### Calculated density and volume per atom of crystals that contain rubidium

Here we collect calculated density and volume per atom for 11 crystals that contain rubidium. The calculations used PBE and were run in VASP. The mean atomic mass is included for reference. It is fixed by the formula, not computed.

| crystal | density (g/cm³) | volume per atom (Å³) | mean atomic mass (u) |
|---|---|---|---|
| RbAs2 (Cmcm) | 1.866 | 69.8 | 78.44 |
| Rb3H (Cu3Au type) | 1.783 | 59.9 | 64.35 |
| RbBr2 (R-3m) | 3.073 | 44.2 | 81.76 |
| RbBr (I4/mmm) | 3.205 | 42.8 | 82.69 |
| RbNa3Te2 (R-3m) | 3.055 | 37.1 | 68.27 |
| Rb3YP2 (Ibam) | 3.038 | 37.1 | 67.88 |
| RbBr3 (R-3m) | 3.666 | 36.8 | 81.30 |
| RbTaTl2 (P6_3/mmc) | 10.464 | 26.8 | 168.79 |
| RbSi3Ge3 (Pm-3n) | 3.780 | 24.3 | 55.37 |
| RbIr (Fd-3m) | 9.480 | 24.3 | 138.84 |
| RbCu3 (Cu3Au type) | 5.556 | 20.6 | 69.03 |

The density and the volume per atom tend to move in opposite directions here: a higher density usually comes with a smaller volume per atom. The trend does not hold for RbBr2 and Rb3YP2. The density is 3.073 g/cm³ for RbBr2 and 3.038 g/cm³ for Rb3YP2, while the volume per atom is 44.2 Å³ and 37.1 Å³ respectively, so the volume per atom of RbBr2 is larger.